For 7 films with (11-20) faces, the density of states near the Fermi level, mean nearest-neighbour distance and band gap were calculated with PBEsol, using VASP. The results are given in the following table.

| crystal | crystal structure | film | DOS within 0.2 eV of the Fermi level (states/eV per atom) | mean nearest-neighbour distance (Å) | band gap (eV) |
|---|---|---|---|---|---|
| NiPd(11-20) | WC type | 9.3 Å | 1.65 | 2.458 | 0.0 |
| MgAlSi2Sn(11-20) | – | 8 Å, Sn at the surface | 0.30 | 2.601 | 0.0 |
| TaAlSiC(11-20) | R3m | 6.1 Å | 0.42 | 2.119 | 0.0 |
| PdPtBiSb(11-20) | P3m1 | 4.2 Å | 0.48 | 2.624 | 0.0 |
| AuPd(11-20) | WC type | 8.4 Å | 0.93 | 2.689 | 0.0 |
| AgAu(11-20) | WC type | 8.6 Å | 0.37 | 2.764 | 0.0 |
| VN(11-20) | WC type | 8.1 Å | 0.62 | 1.978 | 0.0 |

A plot of the density of states near the Fermi level against the mean nearest-neighbour distance for these crystals would show no clear trend. Of all entries, AgAu(11-20) has the largest mean nearest-neighbour distance (2.764 Å) and VN(11-20) the smallest (1.978 Å).